### Films with (010) faces: surface energy and mean nearest-neighbour distance

The table holds calculated surface energy and mean nearest-neighbour distance for 10 films with (010) faces. The method was PET-OMAD-S+D3(BJ), and the program was UPET.

| crystal | crystal structure | film | surface energy (J/m²) | mean nearest-neighbour distance (Å) |
|---|---|---|---|---|
| In3SbAsP(010) | Imm2 | 8.9 Å | 0.74 | 2.600 |
| Mg2CdSe3(010) | Cc | 12.7 Å | 0.63 | 2.529 |
| Al2Ga4Sb3As3(010) | Cm | 18.8 Å | 0.82 | 2.483 |
| Al4SbAs3(010) | Cm | 10.4 Å | 0.97 | 2.452 |
| ZnCdF4(010) | Cmmm | 14.0 Å | 0.58 | 2.059 |
| HfO2(010) | P2_1/c | 7.8 Å | 3.21 | 2.001 |
| La2MgTiO6(010) | P2_1/c | 5.6 Å | 1.28 | 1.993 |
| HfSnO4(010) | P2_1/m | 6.9 Å | 1.67 | 1.986 |
| MgZn3O4(010) | Cm | 4.9 Å | 1.50 | 1.893 |
| AlBN2(010) | Pmc2_1 | 10.0 Å | 3.25 | 1.649 |

AlBN2(010) has the highest surface energy in the table, 3.25 J/m². The lowest surface energy belongs to ZnCdF4(010), with 0.58 J/m². As a rule, the surface energy is lower in the crystals whose mean nearest-neighbour distance is larger. The rule is not strict. In3SbAsP(010) has a larger mean nearest-neighbour distance than ZnCdF4(010) (2.600 Å against 2.059 Å). Yet its surface energy is higher: 0.74 J/m² against 0.58 J/m². Compare HfO2(010) and MgZn3O4(010) as well. The mean nearest-neighbour distance is 2.001 Å for HfO2(010) and 1.893 Å for MgZn3O4(010). The larger mean nearest-neighbour distance thus belongs to HfO2(010). Even so, the surface energy of HfO2(010) (3.21 J/m²) is higher than that of MgZn3O4(010) (1.50 J/m²). The mean surface energy is 0.84 J/m² for the 3 crystals that contain antimony. For the others it is 1.73 J/m². Compare HfO2(010) with HfSnO4(010). The mean nearest-neighbour distance is almost equal, 2.001 Å and 1.986 Å. But the surface energy is 3.21 J/m² for HfO2(010) and 1.67 J/m² for HfSnO4(010).